### The minimum direct gaps of crystals that contain tellurium

GPAW 26.7.0 was used with r2SCAN to calculate the minimum direct gaps of 13 crystals that contain tellurium. The table gives the results. The geometries were not relaxed in these runs. They had been relaxed with rev-vdW-DF2 before. The mean atomic mass is not a calculated result. It follows from the formula. Whether all of these crystals can be made is not shown by such calculations. Some have never been more than hypothetical.

```
crystal     structure  minimum direct gap (eV)  mean atomic mass (u)
WTeSe            P3m1                    0.302                   130
WTeSe          P6_3mc                    1.427                   130
Ge2BiSbTe5       P3m1                    0.397                   124
WMoTe3Se        P-3m1                    0.966                   124
W2TeSe3        Pmn2_1                    1.164                   122
Zn2PbTe3         P3m1                    1.516                   120
YGe2SbTe5        P3m1                    0.504                   110
Y2Ge2Te5        P-3m1                    0.988                   107
GeTe        rock salt                    0.213                   100
GeSnTeSe           Pm                    0.767                    99
GaTe              R3m                    0.889                    99
Zn2GeTe3         P3m1                    1.323                    98
Sc4GeTe7        P-3m1                    1.183                    95
```

The table shows no clear relation between the mean atomic mass and the minimum direct gap.